Electron affinity, ionisation energy and minimum direct gap of films that contain arsenic

PBE calculations in SIESTA 5.4.2 give the electron affinity, ionisation energy and minimum direct gap of the 13 films that contain arsenic listed here. The crystal structures come from an earlier relaxation with PBEsol.

```json
[
  {"crystal": "GaIn4Sb3As2(11-20)", "crystal structure": "R3m", "film": "6.7 Å", "electron affinity (eV)": 4.324, "ionisation energy (eV)": 4.60, "minimum direct gap (eV)": 0.5},
  {"crystal": "Ga2SbAs(11-20)", "crystal structure": "R3m", "film": "8.3 Å", "electron affinity (eV)": 3.730, "ionisation energy (eV)": 4.60, "minimum direct gap (eV)": 1.1},
  {"crystal": "In3SbAsP(11-20)", "crystal structure": "P3m1", "film": "6.5 Å", "electron affinity (eV)": 4.335, "ionisation energy (eV)": 4.78, "minimum direct gap (eV)": 0.6},
  {"crystal": "Ga5SbAs4(010)", "crystal structure": "Cm", "film": "8.1 Å", "electron affinity (eV)": 3.801, "ionisation energy (eV)": 4.78, "minimum direct gap (eV)": 1.2},
  {"crystal": "In3As2P(11-20)", "crystal structure": "P3m1", "film": "6.4 Å", "electron affinity (eV)": 4.423, "ionisation energy (eV)": 4.93, "minimum direct gap (eV)": 0.8},
  {"crystal": "AlGaIn2As3P(010)", "crystal structure": "Cm", "film": "10.3 Å", "electron affinity (eV)": 4.035, "ionisation energy (eV)": 4.97, "minimum direct gap (eV)": 1.2},
  {"crystal": "Al6SbAs5(10-10)", "crystal structure": "P31m", "film": "6.1 Å", "electron affinity (eV)": 4.333, "ionisation energy (eV)": 5.11, "minimum direct gap (eV)": 1.1},
  {"crystal": "Al2Ga3As2P3(100)", "crystal structure": "Imm2", "film": "5.9 Å", "electron affinity (eV)": 4.885, "ionisation energy (eV)": 5.17, "minimum direct gap (eV)": 0.7},
  {"crystal": "Hg2AsI(11-20)", "crystal structure": "R3m", "film": "6.7 Å", "electron affinity (eV)": 3.270, "ionisation energy (eV)": 5.20, "minimum direct gap (eV)": 1.9},
  {"crystal": "Al3SbAs2(11-20)", "crystal structure": "P3m1", "film": "4.1 Å", "electron affinity (eV)": 3.518, "ionisation energy (eV)": 5.31, "minimum direct gap (eV)": 2.0},
  {"crystal": "AlGaAsN(11-20)", "crystal structure": "P3m1", "film": "3.6 Å", "electron affinity (eV)": 3.050, "ionisation energy (eV)": 5.33, "minimum direct gap (eV)": 2.3},
  {"crystal": "AlAs(11-20)", "crystal structure": "wurtzite", "film": "6.0 Å", "electron affinity (eV)": 4.348, "ionisation energy (eV)": 5.34, "minimum direct gap (eV)": 1.4},
  {"crystal": "CdAs2O6(11-20)", "crystal structure": "P-31m", "film": "9.8 Å", "electron affinity (eV)": 5.929, "ionisation energy (eV)": 7.46, "minimum direct gap (eV)": 1.6}
]
```

The minimum direct gap ranges from 0.5 eV for GaIn4Sb3As2(11-20) to 2.3 eV for AlGaAsN(11-20). The ionisation energy mostly rises with the minimum direct gap: a larger minimum direct gap tends to mean a higher ionisation energy. Against this tendency, Ga5SbAs4(010) has a larger minimum direct gap than Al2Ga3As2P3(100) (1.2 eV against 0.7 eV) and yet a lower ionisation energy (4.78 eV against 5.17 eV). Averaged over the 4 crystals that contain indium, the minimum direct gap is 0.8 eV, against 1.5 eV for the others.